## Summary of minimum direct gap and formation energy for crystals that contain magnesium

Using Quantum ESPRESSO 7.5 with PBE, we calculated the minimum direct gap and formation energy of 11 crystals that contain magnesium. The table summarizes the values. The mean atomic mass is taken from the formula of each crystal and was not calculated.

\begin{tabular}{lrrrr}
\hline
crystal & structure & minimum direct gap (eV) & formation energy (eV/atom) & mean atomic mass (u) \\
\hline
Mg3Cd3Se5S & P3m1 & 1.10 & -0.94 & 70 \\
MgZnSnO4 & Pmma & 1.41 & -1.86 & 39 \\
MgV2SnO8 & Amm2 & 0.90 & -1.96 & 31 \\
Mg3Cd3Se2S4 & P3m1 & 1.23 & -0.99 & 58 \\
Mg3Zn3TeSe3S2 & P31m & 1.62 & -0.96 & 58 \\
Mg2AlGaIn2O8 & Pm & 2.31 & -2.19 & 36 \\
Mg5TeSeS3 & Imm2 & 1.89 & -1.25 & 42 \\
MgZrN2 & R-3m & 2.08 & -1.38 & 36 \\
MgO & P6\_3/mmc & 3.28 & -2.64 & 20 \\
MgPb2Br6 & P-3m1 & 2.88 & -1.08 & 102 \\
Mg4Zn3O7 & Imm2 & 2.30 & -2.09 & 29 \\
\hline
\end{tabular}

The formation energy ranges from -2.64 eV/atom for MgO to -0.94 eV/atom for Mg3Cd3Se5S. In most cases, a higher mean atomic mass goes together with a higher formation energy. One exception: MgPb2Br6 has a higher mean atomic mass than Mg3Zn3TeSe3S2 (102 u against 58 u), while the formation energy of MgPb2Br6 is lower (-1.08 eV/atom against -0.96 eV/atom).